# Crystals that contain arsenic: volume per atom and minimum optical phonon frequency

Calculated volume per atom and minimum optical phonon frequency for 15 crystals that contain arsenic. Method: PBE. Code: SIESTA 5.4.2.

<table>
<tr><th>crystal</th><th>volume per atom (Å³)</th><th>min. optical phonon at Γ (cm⁻¹)</th></tr>
<tr><td>InNi6As (P4/mmm)</td><td>12.418</td><td>117</td></tr>
<tr><td>LiPd2As (Heusler)</td><td>14.709</td><td>102</td></tr>
<tr><td>NiSiAs (half-Heusler)</td><td>15.608</td><td>188</td></tr>
<tr><td>Mg2AsH (P4/mmm)</td><td>16.881</td><td>106</td></tr>
<tr><td>NiAs2 (fluorite)</td><td>17.076</td><td>155</td></tr>
<tr><td>LaRu2As2 (I4/mmm)</td><td>19.434</td><td>91</td></tr>
<tr><td>CaMn2AsP (P3m1)</td><td>19.699</td><td>118</td></tr>
<tr><td>AgAs2 (I4/mcm)</td><td>20.483</td><td>−38</td></tr>
<tr><td>BaNi2SbAs (I4mm)</td><td>21.636</td><td>42</td></tr>
<tr><td>Ca2AsH (P4/mmm)</td><td>22.352</td><td>38</td></tr>
<tr><td>Ga3AlAs4 (Pmm2)</td><td>24.027</td><td>72</td></tr>
<tr><td>K2CuAs (Cmcm)</td><td>27.953</td><td>41</td></tr>
<tr><td>Ga3In3SbAs5 (Pm)</td><td>28.240</td><td>40</td></tr>
<tr><td>In2AsP (P-4m2)</td><td>28.325</td><td>48</td></tr>
<tr><td>In2SbAs (P3m1)</td><td>33.468</td><td>34</td></tr>
</table>

Trend: higher minimum optical phonon frequency, smaller volume per atom. It holds for most rows, not all. In2AsP is an exception with respect to AgAs2. Its minimum optical phonon frequency is higher (48 cm⁻¹ against −38 cm⁻¹), but its volume per atom is larger (28.325 Å³ against 20.483 Å³). 4 crystals contain nickel. Their mean minimum optical phonon frequency is 126 cm⁻¹. The others average 59 cm⁻¹.

A minus sign on a phonon frequency means the frequency is imaginary. In that case the structure is not stable in this form.